Calculated effective hole mass, mean nearest-neighbour distance and density of crystals of space group Cm

Calculations with rVV10, run in the unnamed code, provide the effective hole mass, mean nearest-neighbour distance and density of the 15 crystals of space group Cm below.

```json
[
  {"crystal": "GeSn2Pb5Te2Se6", "hole mass (mₑ)": 0.387, "mean nearest-neighbour distance (Å)": 2.846, "density (g/cm³)": 7.0},
  {"crystal": "WTeSe", "hole mass (mₑ)": 1.196, "mean nearest-neighbour distance (Å)": 2.639, "density (g/cm³)": 9.0},
  {"crystal": "Ge6Sn2TeSe6S", "hole mass (mₑ)": 0.424, "mean nearest-neighbour distance (Å)": 2.628, "density (g/cm³)": 5.1},
  {"crystal": "W2Mo2Te5Se2S", "hole mass (mₑ)": 1.376, "mean nearest-neighbour distance (Å)": 2.623, "density (g/cm³)": 7.9},
  {"crystal": "W2Te3S", "hole mass (mₑ)": 1.401, "mean nearest-neighbour distance (Å)": 2.604, "density (g/cm³)": 8.7},
  {"crystal": "Ge4TeSe2S", "hole mass (mₑ)": 0.596, "mean nearest-neighbour distance (Å)": 2.589, "density (g/cm³)": 4.9},
  {"crystal": "W2Mo2TeSe7", "hole mass (mₑ)": 1.046, "mean nearest-neighbour distance (Å)": 2.585, "density (g/cm³)": 7.8},
  {"crystal": "Mo2Te2SeS", "hole mass (mₑ)": 1.460, "mean nearest-neighbour distance (Å)": 2.569, "density (g/cm³)": 6.7},
  {"crystal": "Ge4Sn2Pb2SeS7", "hole mass (mₑ)": 0.690, "mean nearest-neighbour distance (Å)": 2.547, "density (g/cm³)": 5.3},
  {"crystal": "Ga4Te2SeS", "hole mass (mₑ)": 0.223, "mean nearest-neighbour distance (Å)": 2.508, "density (g/cm³)": 4.8},
  {"crystal": "Ga4TeSe2S", "hole mass (mₑ)": 0.234, "mean nearest-neighbour distance (Å)": 2.489, "density (g/cm³)": 4.7},
  {"crystal": "W3Te5O", "hole mass (mₑ)": 0.928, "mean nearest-neighbour distance (Å)": 2.468, "density (g/cm³)": 8.9},
  {"crystal": "Mo4TeS7", "hole mass (mₑ)": 0.929, "mean nearest-neighbour distance (Å)": 2.461, "density (g/cm³)": 5.2},
  {"crystal": "Ga2Se3S2", "hole mass (mₑ)": 0.348, "mean nearest-neighbour distance (Å)": 2.432, "density (g/cm³)": 4.3},
  {"crystal": "Ga4SeS3", "hole mass (mₑ)": 0.288, "mean nearest-neighbour distance (Å)": 2.392, "density (g/cm³)": 4.1}
]
```

In most pairs of crystals, the one with the higher density also has the larger effective hole mass. Against the trend, the effective hole mass of W3Te5O is smaller than that of Mo2Te2SeS, 0.928 mₑ against 1.460 mₑ, although its density is higher, 8.9 g/cm³ against 6.7 g/cm³. A similar density does not mean a similar effective hole mass: Ge6Sn2TeSe6S has 5.1 g/cm³ and 0.424 mₑ, Mo4TeS7 has 5.2 g/cm³ and 0.929 mₑ.